### Crystals of two elements: density and Drude plasma energy

What follows are calculated density and Drude plasma energy for 12 crystals of two elements. I did the calculations in SIESTA 5.4.2 at the LDA level. The column with the mean atomic mass is taken from the formula, not from the calculations.

| crystal | structure | density (g/cm³) | mean atomic mass (u) | Drude plasma energy (eV) |
|---|---|---|---|---|
| ZrF2 | I4/mmm | 5.9 | 43.1 | 3.754 |
| ReO3 | ReO3 type | 7.5 | 58.6 | 5.892 |
| AuRh | P4/mmm | 16.7 | 149.9 | 6.806 |
| TiW | Cmmm | 12.6 | 115.9 | 7.285 |
| Pt2Si | I4/mmm | 15.3 | 139.4 | 7.389 |
| IrW | P4/mmm | 21.5 | 188.0 | 7.540 |
| VW | Cmmm | 13.8 | 117.4 | 7.553 |
| Al2Cu | CdI2 type | 4.7 | 39.2 | 7.746 |
| CrMo | Cmmm | 9.3 | 74.0 | 7.774 |
| MgAg | CsCl type | 6.4 | 66.1 | 8.742 |
| MgAu | CsCl type | 10.9 | 110.6 | 9.047 |
| ZnAu | CsCl type | 14.6 | 131.2 | 9.778 |

ZnAu comes out on top in Drude plasma energy at 9.778 eV, while ZrF2 sits at the bottom with 3.754 eV. There is no pattern I can make out linking Drude plasma energy to mean atomic mass for these crystals. If I take only the 3 crystals that contain gold, the Drude plasma energy averages 8.544 eV. The others average 7.075 eV. IrW and VW have nearly the same Drude plasma energy (7.540 eV and 7.553 eV), but their mean atomic masses differ clearly: 188.0 u and 117.4 u.